# Computed effective electron mass and minimum direct gap of crystals that contain copper

This table gives calculated values of the effective electron mass and minimum direct gap for 6 crystals that contain copper. The calculations used PBE+D4 and were carried out in VASP 6.6.1. Prior to these calculations, the structures were relaxed with PBEsol. The mean atomic mass requires no calculation of the crystal, since it is fixed by the chemical formula.

| crystal | electron mass (mₑ) | mean atomic mass (u) | minimum direct gap (eV) |
|---|---|---|---|
| BeCuN (P2_1/c) | 0.49 | 28.86 | 1.059 |
| LiCu7O4 (C2/m) | 2.48 | 42.98 | 0.963 |
| NaCu7O4 (C2/m) | 1.60 | 44.32 | 0.914 |
| InCu7O4 (C2/m) | 0.16 | 51.97 | 0.521 |
| Cu2HIO (Pnma) | 0.23 | 54.20 | 0.649 |
| TlCu7O4 (C2/m) | 0.18 | 59.43 | 0.556 |

Among the crystals in the table, LiCu7O4 has the largest effective electron mass, at 2.48 mₑ, and InCu7O4 has the smallest effective electron mass, at 0.16 mₑ. The minimum direct gap and the effective electron mass vary largely in the same direction: a larger minimum direct gap usually coincides with a larger effective electron mass. A counterexample is provided by BeCuN and LiCu7O4. With a minimum direct gap of 1.059 eV, BeCuN exceeds the 0.963 eV of LiCu7O4 in this respect, yet its effective electron mass is smaller: 0.49 mₑ, as opposed to 2.48 mₑ for LiCu7O4.